Films with (010) faces: surface energy, band gap, ionisation energy and mean nearest-neighbour distance

The table lists the surface energy, band gap, ionisation energy and mean nearest-neighbour distance of 16 films with (010) faces, calculated with r2SCAN in the unnamed code.

| crystal | crystal structure | film | surface energy (J/m²) | band gap (eV) | ionisation energy (eV) | mean nearest-neighbour distance (Å) |
|---|---|---|---|---|---|---|
| Cs2CuAuO2(010) | C2/m | 8.7 Å | 0.26 | 1.1 | 2.456 | 2.2171 |
| YGaIn2N4(010) | Cm | 7.1 Å | 1.26 | 1.2 | 4.603 | 2.0122 |
| ZnCdTe2(010) | Cm | 6.6 Å | 0.30 | 2.0 | 5.474 | 2.6580 |
| AlGaInP3(010) | Imm2 | 9.9 Å | 0.88 | 1.3 | 5.551 | 2.3836 |
| Sc2TeS2(010) | Immm | 12.6 Å | 0.42 | 1.4 | 5.587 | 2.5863 |
| Mg2ZnCdO4(010) | Amm2 | 12.0 Å | 1.05 | 1.5 | 5.632 | 1.9592 |
| ZnGaAgSe3(010) | Cm | 4.0 Å | 0.28 | 2.3 | 5.760 | 2.3843 |
| BaTiAg2S4(010) | I222 | 3.5 Å | 0.30 | 1.9 | 5.949 | 2.4276 |
| SrW2O6(010) | C2/m | 17.6 Å | 1.01 | 1.7 | 6.231 | 1.9410 |
| TiZnO3(010) | Pna2_1 | 10.2 Å | 1.32 | 3.0 | 6.950 | 1.8833 |
| ZrO2(010) | Pca2_1 | 15.2 Å | 1.93 | 3.9 | 7.324 | 2.0693 |
| ZrGeO4(010) | Cmmm | 13.5 Å | 1.19 | 1.8 | 7.662 | 1.9206 |
| NbAlO4(010) | Pbcn | 5.6 Å | 0.85 | 4.3 | 7.755 | 1.7950 |
| CaF2(010) | Pnma | 8.9 Å | 0.77 | 7.3 | 7.957 | 2.2510 |
| TiO2(010) | Pbca | 13.9 Å | 1.14 | 2.7 | 8.102 | 1.8666 |
| HfO2(010) | Pnma | 6.6 Å | 0.99 | 5.3 | 8.214 | 2.0877 |

As a rule, though not without exception, the crystals with a larger band gap also show a higher ionisation energy. ZnCdTe2(010) and Mg2ZnCdO4(010) run against this tendency. The band gap of ZnCdTe2(010) is larger (2.0 eV against 1.5 eV), yet its ionisation energy is lower (5.474 eV against 5.632 eV).